Calculated values of the minimum optical phonon frequency, mean nearest-neighbour distance and maximum zone-centre phonon frequency without LO shift are presented for 11 crystals of space group Pm-3m. The calculations were carried out with UPET 0.3.1 at the PET-OMAD-S level.

| crystal | min. optical phonon at Γ (cm⁻¹) | mean nearest-neighbour distance (Å) | max. phonon at Γ, no LO shift (cm⁻¹) |
|---|---|---|---|
| Zn3SbN | −54 | 2.283 | 345 |
| Zr3HfN4 | 159 | 2.268 | 514 |
| ScRh3B | 134 | 2.202 | 588 |
| SrB6 | 209 | 1.890 | 1184 |
| Sc3SnB | 127 | 2.491 | 481 |
| Lu3ZrN4 | 145 | 2.312 | 488 |
| Sc3AlPb | 31 | 2.739 | 448 |
| HfIn3N4 | 90 | 2.320 | 476 |
| MgNi3C | 157 | 2.042 | 619 |
| LaRh3B | 111 | 2.294 | 451 |
| Ca3PbO | 104 | 2.597 | 280 |

The maximum zone-centre phonon frequency without LO shift and the mean nearest-neighbour distance broadly move in opposite directions: where the former is higher, the latter is usually smaller. Comparing Sc3SnB with Zn3SbN illustrates a departure from the trend. With a maximum zone-centre phonon frequency without LO shift of 481 cm⁻¹ against 345 cm⁻¹, Sc3SnB might be expected to follow the pattern, yet its mean nearest-neighbour distance of 2.491 Å is larger than the 2.283 Å found for Zn3SbN. In the table of phonon frequencies, a negative value represents an imaginary frequency. Its presence shows that the structure, as given, is not stable.